Crystals that contain silver: elastic constant C11, density and maximum zone-centre phonon frequency without LO shift

Entries: 13 crystals that contain silver. For each, elastic constant C11, density and maximum zone-centre phonon frequency without LO shift as calculated with EAM (LAMMPS).

```
crystal,structure,C11 (GPa),density (g/cm³),"max. phonon at Γ, no LO shift (cm⁻¹)"
Al9CuAg2,P4/mmm,134.5,4.4,283
Al3NiAg,R3m,158.8,5.2,290
Ti3Ag,Cu3Au type,120.1,5.8,261
AlCu2Ag,R3m,166.6,7.4,269
AlCu2Ag,F-43m,76.2,7.5,231
Ni2Cu3Ag3,P-6m2,144.6,8.8,249
NiCu2Ag,P4/mmm,127.1,9.1,236
NiCu2Ag,I-4m2,119.8,9.2,236
CoCuAg2,Heusler,106.5,9.7,199
CoAg3,R-3m,194.3,10.1,226
Ag5Pt,P-3m1,196.7,12.4,178
CuAgAu2,Heusler,105.8,14.8,153
AgPt3,Cu3Au type,316.7,19.1,188
```

Where the maximum zone-centre phonon frequency without LO shift is higher, the density is mostly lower. Counterexample: maximum zone-centre phonon frequency without LO shift of NiCu2Ag (P4/mmm) is higher than that of AlCu2Ag (F-43m) (236 cm⁻¹, 231 cm⁻¹), yet the density of NiCu2Ag (P4/mmm) is higher (9.1 g/cm³, 7.5 g/cm³). Of all entries, AgPt3 has the highest density and Al9CuAg2 the lowest (19.1 g/cm³ and 4.4 g/cm³). The 4 crystals that contain aluminium average 6.1 g/cm³ in density. The others average 11.0 g/cm³.